Calculated energy above the bulk, ionisation energy, electron affinity and band gap for sheets that contain indium

Below are 16 sheets that contain indium. For each, the table gives energy above the bulk, ionisation energy, electron affinity and band gap, calculated with PBE+D3(BJ) in GPAW.

```
crystal,form,energy above the bulk (J/m²),ionisation energy (eV),electron affinity (eV),band gap (eV)
In2PBr,single layer,0.20,5.533,5.241,0.3
NbInP2Br2,single layer,0.34,5.802,5.376,0.4
In2Te5,2 layers,0.40,4.946,4.059,0.9
In6Te2Se3S,2 layers,0.29,5.403,4.422,1.0
In2NCl,single layer,0.34,5.574,4.558,1.0
Ga2In4TeSe5,single layer,0.31,5.492,4.349,1.1
Ga2In2TeS3,single layer,0.26,5.430,4.274,1.2
InSb2Se4Br,2 layers,0.49,5.529,4.370,1.2
AlGaIn2Se6,single layer,0.29,5.401,4.235,1.2
In8Te2Se5S,single layer,0.30,5.823,4.306,1.5
In3TeSeS,single layer,0.28,5.812,4.261,1.6
Ga5In3Se8,single layer,0.30,5.827,4.072,1.8
InTeI,2 layers,0.25,5.991,4.157,1.8
Ga3InSe2S2,single layer,0.29,5.972,3.980,2.0
InBrO,single layer,0.22,7.164,4.756,2.4
InBr3,single layer,0.18,7.263,4.333,2.9
```

- Ionisation energy spans from 4.946 eV for In2Te5 to 7.263 eV for InBr3. So InBr3 has the highest ionisation energy and In2Te5 the lowest ionisation energy.
- Look at band gap and ionisation energy side by side. A larger band gap usually comes with a higher ionisation energy.
- One exception is AlGaIn2Se6 compared with NbInP2Br2. The band gap of AlGaIn2Se6 is larger (1.2 eV against 0.4 eV). Its ionisation energy, 5.401 eV, is still lower than the 5.802 eV of NbInP2Br2.
- Of the crystals listed, 5 contain bromine. On average their ionisation energy is 6.258 eV, against 5.606 eV for the rest.